**Band gaps for a set of crystals of space group R-3 that contain oxygen**

For 14 crystals of space group R-3 that contain oxygen, the band gaps below were computed with PBEsol using FLEUR MaX-R8.1. The crystal structures were relaxed beforehand with r2SCAN. The mean atomic mass is not a calculated result but follows from the formula.

```
crystal    mean atomic mass (u)  band gap (eV)
CaPbO3                       59           1.57
HfZnO3                       58           3.85
Lu4Ti3O12                    54           2.68
KTaO3                        54           4.61
MgHfO3                       50           4.98
CdGeO3                       47           1.63
KSbO3                        42           2.96
CaSnO3                       41           3.11
TiZnO3                       32           3.04
CaGeO3                       32           3.98
TiFeO3                       30           0.00
MgGeO3                       29           4.06
Al6WO12                      28           3.12
MgTiO3                       24           3.56
```

At the extremes of band gap stand MgHfO3 with 4.98 eV and TiFeO3 with 0.00 eV. In this table, mean atomic mass and band gap show no clear relation. CaPbO3 and HfZnO3 almost match in mean atomic mass (59 u against 58 u). Their band gaps, 1.57 eV and 3.85 eV, do not.